### Results for crystals that contain niobium, Sommerfeld coefficient, maximum instantaneous d-shell moment and maximum lasting d-shell moment

I calculated the Sommerfeld coefficient, maximum instantaneous d-shell moment and maximum lasting d-shell moment of 8 crystals that contain niobium with PBEsol+DMFT in w2dynamics. The results are in the table. Before these calculations, the structures were relaxed with r2SCAN, a different method. DMFT describes the paramagnet at 600 K.

```
crystal           Sommerfeld coefficient γ (mJ/(K²·mol of atoms))  max. instantaneous moment of a d shell (μB)  max. lasting moment of a d shell (μB)
TaNb2WC2 (P3m1)                                             0.977                                        1.685                                    0.1
YNbN2 (P3m1)                                                0.401                                        1.595                                    0.1
TaNbVN3 (P-6)                                               0.498                                        1.705                                    0.1
Nb2VC3 (P-3m1)                                              1.209                                        1.761                                    0.2
NbS (I4_1md)                                                1.397                                        1.707                                    0.1
NbPt2Mo5 (P-4m2)                                            3.479                                        1.784                                    0.2
TaNbSi (Fmmm)                                               1.290                                        1.726                                    0.1
Nb2WCN2 (Amm2)                                              0.184                                        1.601                                    0.0
```

In most cases, the crystal with the larger maximum instantaneous d-shell moment also has the larger Sommerfeld coefficient. Nb2VC3 and NbS go against this. The maximum instantaneous d-shell moment of Nb2VC3 is larger (1.761 μB against 1.707 μB), but its Sommerfeld coefficient is smaller (1.209 mJ/(K²·mol of atoms) against 1.397 mJ/(K²·mol of atoms)). The 3 crystals that contain nitrogen have a mean Sommerfeld coefficient of 0.361 mJ/(K²·mol of atoms). For the others the mean is 1.670 mJ/(K²·mol of atoms). Of the crystals in the table, NbPt2Mo5 has the largest Sommerfeld coefficient, 3.479 mJ/(K²·mol of atoms), and Nb2WCN2 the smallest Sommerfeld coefficient, 0.184 mJ/(K²·mol of atoms).